**Listing of formation energy and maximum atomic spin moment for crystals of four elements**

Below are 7 crystals of four elements with their formation energy and maximum atomic spin moment, each calculated in VASP using PBEsol.

| crystal | structure | formation energy (eV/atom) | max. spin moment of an atom (μB) |
|---|---|---|---|
| MnInCdCu | P4mm | 0.17 | 3.272 |
| TiNb2VO8 | Cmm2 | −2.77 | 1.811 |
| MgCr4NiO8 | F-43m | −1.91 | 2.684 |
| Ba2RuBiO6 | Fm-3m | −1.93 | 1.958 |
| TiNbAl2Co8 | P3m1 | −0.32 | 0.691 |
| Co6Ni2SiGe3 | Pm | −0.32 | 0.617 |
| Mg3CoSi2O8 | Pmc2_1 | −2.56 | 2.592 |

Sorted by maximum atomic spin moment, the crystals show no clear pattern in formation energy. At the top in maximum atomic spin moment stands MnInCdCu with 3.272 μB, at the bottom Co6Ni2SiGe3 with 0.617 μB. Of the crystals listed, 3 contain cobalt. Their mean maximum atomic spin moment is 1.300 μB, that of the others 2.431 μB.